### Electron affinity, minimum direct gap and ionisation energy of films that contain calcium

Here are the electron affinity, minimum direct gap and ionisation energy of 10 films that contain calcium, as obtained from HSE06@PBE calculations with GPAW. The crystal structures were relaxed with PBEsol beforehand, and these calculations use those geometries.

| crystal | crystal structure | film | electron affinity (eV) | minimum direct gap (eV) | ionisation energy (eV) |
|---|---|---|---|---|---|
| CaHgF4(100) | Cmmm | 10.9 Å | 5.52 | 4.016 | 9.379 |
| Ca3In2As4(001) | Pnnm | 8.7 Å | 3.43 | 0.920 | 4.353 |
| CaCd2Sb2(10-11) | P-3m1 | 7.1 Å | 3.37 | 1.408 | 4.765 |
| CaMg2Bi2(0001) | P-3m1 | 15.2 Å | 2.79 | 1.240 | 4.033 |
| Ca2SbCl(11-20) | P3m1 | 9.2 Å | 2.47 | 1.895 | 4.365 |
| Ca2IN(11-20) | R-3m | 5.6 Å | 2.27 | 1.619 | 3.797 |
| SrCaSi(001) | Pnma | 18.0 Å | 2.02 | 0.650 | 2.657 |
| CaMgO4(001) | P2_1/c | 7.7 Å | 1.10 | 4.997 | 5.957 |
| BaCa2F6(10-10) | P-3m1 | 14.0 Å | 0.96 | 7.719 | 8.515 |
| Rb2CaH4(001) | I4/mmm | 7.3 Å | 0.67 | 4.246 | 4.710 |

- The extremes of the minimum direct gap are BaCa2F6(10-10) at 7.719 eV and SrCaSi(001) at 0.650 eV.
- There is a tendency for the minimum direct gap to be larger where the ionisation energy is higher.
- The trend breaks for CaHgF4(100) and CaMgO4(001). Although CaHgF4(100) has the higher ionisation energy of the two (9.379 eV and 5.957 eV), its minimum direct gap is smaller, at 4.016 eV against 4.997 eV.
- The comparison of Ca3In2As4(001) with Ca2IN(11-20) likewise goes against the trend. The ionisation energy of Ca3In2As4(001) is higher (4.353 eV vs. 3.797 eV), yet the minimum direct gap of Ca3In2As4(001) is smaller (0.920 eV vs. 1.619 eV).
- A close match in ionisation energy does not mean a close minimum direct gap. CaCd2Sb2(10-11) and Rb2CaH4(001) have 4.765 eV and 4.710 eV, but 1.408 eV and 4.246 eV.